**Defect formation energy, maximum shift of a host atom and density of states near the Fermi level of carbon interstitials**

Each row is one of 6 carbon interstitials. The columns give defect formation energy, maximum shift of a host atom and density of states near the Fermi level. Every value was calculated with LDA, using the unnamed code.

| crystal | crystal structure | defect | defect formation energy (eV) | max. shift of a host atom (Å) | DOS within 0.4 eV of the Fermi level (states/eV per atom) |
|---|---|---|---|---|---|
| Nb2MoN3 | Cmcm | C interstitial, cell of 37 atoms | 4.6 | 0.68 | 0.3 |
| WSi2 | I4/mmm | C interstitial, cell of 28 atoms | 4.6 | 0.23 | 0.2 |
| Nb3Sb | P4_2/mmc | C interstitial, −2.4% biaxial strain in the (001) plane, cell of 33 atoms | 2.5 | 0.33 | 0.5 |
| WMoN2 | P3m1 | C interstitial, cell of 37 atoms | 1.1 | 1.10 | 0.5 |
| MnCoNi3Pt3 | P-4m2 | C interstitial, cell of 33 atoms | 0.8 | 0.13 | 1.3 |
| TiAg | P4/nmm | C interstitial, cell of 33 atoms | −0.2 | 0.22 | 0.6 |

At the top of the density of states near the Fermi level range is the C interstitial in MnCoNi3Pt3, with 1.3 states/eV per atom. At the bottom is the C interstitial in WSi2, with 0.2 states/eV per atom. The trend is negative. A higher density of states near the Fermi level usually comes with a lower defect formation energy. The C interstitial in MnCoNi3Pt3 goes against this trend. Its density of states near the Fermi level is higher than that of the C interstitial in TiAg, 1.3 states/eV per atom against 0.6 states/eV per atom. Yet its defect formation energy is higher, 0.8 eV against −0.2 eV. Defects are treated as neutral. The reference for exchanged atoms is the pure elements.